### Films with (111) faces and their calculated mean nearest-neighbour distance and density of states near the Fermi level

Calculated values of mean nearest-neighbour distance and density of states near the Fermi level are given below for 10 films with (111) faces. All were obtained with PBEsol using GPAW.

```
crystal        crystal structure                     film  mean nearest-neighbour distance (Å)  DOS within 0.2 eV of the Fermi level (states/eV per atom)
Ag(111)                        –  10 Å, Ag at the surface                                 2.83                                                        0.3
Rb2SbCl6(111)              Fm-3m                    5.8 Å                                 2.70                                                        0.4
Li3As(111)            Cu3Au type                    6.8 Å                                 2.67                                                        0.4
In3Pt2Sn(111)                  –  15 Å, Sn at the surface                                 2.75                                                        0.5
Al3Co(111)            Cu3Au type                    8.7 Å                                 2.56                                                        0.6
YIn3(111)             Cu3Au type                    5.3 Å                                 3.01                                                        0.8
Mo(111)                      bcc                    5.4 Å                                 2.51                                                        1.3
Nb9Zn2Sn(111)                  –   7 Å, Zn at the surface                                 2.83                                                        1.4
Fe(111)                      bcc                    5.6 Å                                 2.36                                                        1.6
Mg2Zr9Cd(111)                  –   8 Å, Mg at the surface                                 3.03                                                        1.6
```

Within this set of crystals, the mean nearest-neighbour distance shows no evident dependence on the density of states near the Fermi level. The largest mean nearest-neighbour distance in the table is found for Mg2Zr9Cd(111) (3.03 Å), the smallest for Fe(111) (2.36 Å).